## Results for crystals of space group P-43m: band gaps

Using FLEUR at the PBEsol level, we calculated the band gaps of 9 crystals of space group P-43m. The results are tabulated below. Structural relaxation was carried out separately, using PBE, before the properties were calculated. Note on the mean atomic mass: it follows from the composition and is not an output of the calculations.

```json
[
  {"crystal": "GaIn3Sb4", "band gap (eV)": 0.000, "mean atomic mass (u)": 113},
  {"crystal": "AlIn3As4", "band gap (eV)": 0.000, "mean atomic mass (u)": 84},
  {"crystal": "Hf3TiO8", "band gap (eV)": 3.354, "mean atomic mass (u)": 59},
  {"crystal": "Si7Ge", "band gap (eV)": 0.308, "mean atomic mass (u)": 34},
  {"crystal": "Cu3AgBr4", "band gap (eV)": 0.278, "mean atomic mass (u)": 77},
  {"crystal": "GaIn3P4", "band gap (eV)": 0.536, "mean atomic mass (u)": 67},
  {"crystal": "GaIn3As4", "band gap (eV)": 0.000, "mean atomic mass (u)": 89},
  {"crystal": "SrLi3InTe4", "band gap (eV)": 0.887, "mean atomic mass (u)": 82},
  {"crystal": "GaIn3Bi4", "band gap (eV)": 0.000, "mean atomic mass (u)": 156}
]
```

The mean band gap is 0.237 eV among the 6 crystals that contain indium and 1.313 eV among the rest. Sorting the table by mean atomic mass shows the band gap generally decreasing, with some exceptions. SrLi3InTe4 and Si7Ge go against this tendency. SrLi3InTe4 has the higher mean atomic mass (82 u against 34 u), yet its band gap is larger (0.887 eV against 0.308 eV).